Values of maximum zone-centre phonon frequency without LO shift and density obtained for crystals of space group Pmm2

For 6 crystals of space group Pmm2, the maximum zone-centre phonon frequency without LO shift and density were calculated with MACE-MPA-0 using MACE, and the results are given in the following table.

| crystal | max. phonon at Γ, no LO shift (cm⁻¹) | density (g/cm³) |
|---|---|---|
| TaCo5CuRu | 228.6 | 10.89 |
| HfTiNb2N4 | 606.9 | 9.10 |
| TaNb3AsP3 | 300.7 | 8.14 |
| Zr2TiTaSi4 | 348.5 | 6.51 |
| Sr2ScNbO6 | 760.6 | 4.87 |
| Sr2LaNbO6 | 711.2 | 4.64 |

The density ranged from 4.64 g/cm³ for Sr2LaNbO6 to 10.89 g/cm³ for TaCo5CuRu. Crystals with a higher maximum zone-centre phonon frequency without LO shift tended to have a lower density. This tendency did not hold for HfTiNb2N4 and TaNb3AsP3. Although HfTiNb2N4 had the higher maximum zone-centre phonon frequency without LO shift (606.9 cm⁻¹ against 300.7 cm⁻¹), its density of 9.10 g/cm³ was higher than the 8.14 g/cm³ of TaNb3AsP3.